### Table of ionisation energy, minimum direct gap and electron affinity for films that contain aluminium

Listed below are 9 films that contain aluminium with their ionisation energy, minimum direct gap and electron affinity, as obtained from PBE+D4 calculations in CP2K. Prior to these calculations, all structures were relaxed with PBE.

| crystal | crystal structure | film | ionisation energy (eV) | minimum direct gap (eV) | electron affinity (eV) |
|---|---|---|---|---|---|
| Al2InAs2P(100) | Imm2 | 6.1 Å | 5.4 | 0.7 | 4.92 |
| Al4GaP5(11-20) | R3m | 7.8 Å | 5.9 | 1.6 | 4.45 |
| Al4SbAsP2(010) | Cm | 8.1 Å | 5.4 | 1.3 | 4.30 |
| AlGa2As3(11-20) | P3m1 | 10.2 Å | 4.9 | 1.2 | 4.06 |
| AlGa3SbAs3(11-20) | P3m1 | 8.3 Å | 4.9 | 1.4 | 3.78 |
| Al2O3(10-11) | R-3c | 4.0 Å | 7.0 | 3.5 | 3.68 |
| AlGaO3(0001) | R-3 | 13.4 Å | 6.7 | 3.5 | 3.21 |
| AlN(10-10) | wurtzite | 8.1 Å | 5.6 | 2.7 | 2.99 |
| LuAlO3(11-20) | R3c | 10.5 Å | 6.2 | 3.7 | 2.52 |

The electron affinity and the minimum direct gap largely run in opposite directions: the larger the minimum direct gap, the smaller the electron affinity in most cases. Against this tendency, the electron affinity of Al4GaP5(11-20) (4.45 eV) is larger than that of AlGa2As3(11-20) (4.06 eV), even though the minimum direct gap of Al4GaP5(11-20) (1.6 eV) is larger than that of AlGa2As3(11-20) (1.2 eV).